## A comparison of density and band gap across crystals of space group R3

For this report I calculated the density and band gap of 17 crystals of space group R3, using WC in SIESTA 5.4.2, and the results are gathered in the table below. Unlike the other columns, the mean atomic mass comes straight from the formula rather than from the calculations.

| crystal | density (g/cm³) | band gap (eV) | mean atomic mass (u) |
|---|---|---|---|
| GaInBi2O6 | 8.6 | 2.902 | 69.85 |
| ZnCd5S6 | 4.7 | 1.347 | 68.32 |
| Al3GaSe6 | 5.0 | 0.602 | 62.45 |
| La5YO9 | 6.6 | 3.859 | 61.83 |
| HfCd2SnO6 | 7.9 | 1.460 | 61.80 |
| ZrHfCd2O6 | 7.5 | 2.349 | 59.05 |
| ScIn3O6 | 6.4 | 1.953 | 48.54 |
| HfZn2SiO6 | 7.2 | 3.505 | 43.33 |
| Sc2AlBiO6 | 5.9 | 2.453 | 42.19 |
| MgZn4CdO6 | 5.5 | 0.960 | 41.19 |
| ScAl2BiO6 | 6.4 | 2.717 | 40.39 |
| ScGa3O6 | 5.6 | 3.109 | 35.01 |
| Al3GaS6 | 3.2 | 1.798 | 34.30 |
| Li2ZnCdF6 | 4.6 | 4.026 | 30.57 |
| Sc2AlGaO6 | 4.6 | 4.630 | 28.26 |
| YAl3O6 | 4.6 | 4.866 | 26.58 |
| Al3GaO6 | 4.6 | 4.539 | 24.67 |

- Crystals whose density is higher mostly turn out to have a higher mean atomic mass as well.
- One exception concerns HfZn2SiO6 and ZnCd5S6. The density is higher for HfZn2SiO6 (7.2 g/cm³) than for ZnCd5S6 (4.7 g/cm³), while the mean atomic mass of HfZn2SiO6, at 43.33 u, is lower than that of ZnCd5S6, at 68.32 u.
- The lower density of ZnCd5S6 compared with HfZn2SiO6, despite its heavier atoms, is explained by the space they occupy: the volume per atom is 23.94 Å³ for ZnCd5S6 and 10.00 Å³ for HfZn2SiO6. Since density is mean atomic mass over volume per atom, the larger volume more than offsets the extra mass.
- Another case that does not fit is ScAl2BiO6 against Al3GaSe6. Although ScAl2BiO6 has the higher density, at 6.4 g/cm³ rather than 5.0 g/cm³, its mean atomic mass of 40.39 u is lower than the 62.45 u calculated for Al3GaSe6.
- It may seem surprising that Al3GaSe6 is less dense than ScAl2BiO6 when its atoms are heavier. The explanation is that they take up more room, 20.87 Å³ per atom compared with 10.45 Å³, and since density is mean atomic mass over volume per atom, this is enough to give Al3GaSe6 the lower density.
- Of the crystals in the table, GaInBi2O6 has the highest density (8.6 g/cm³) and Al3GaS6 has the lowest density (3.2 g/cm³).

Whether each of these crystals can be made is not something this type of calculation can show, and some of them exist only on paper.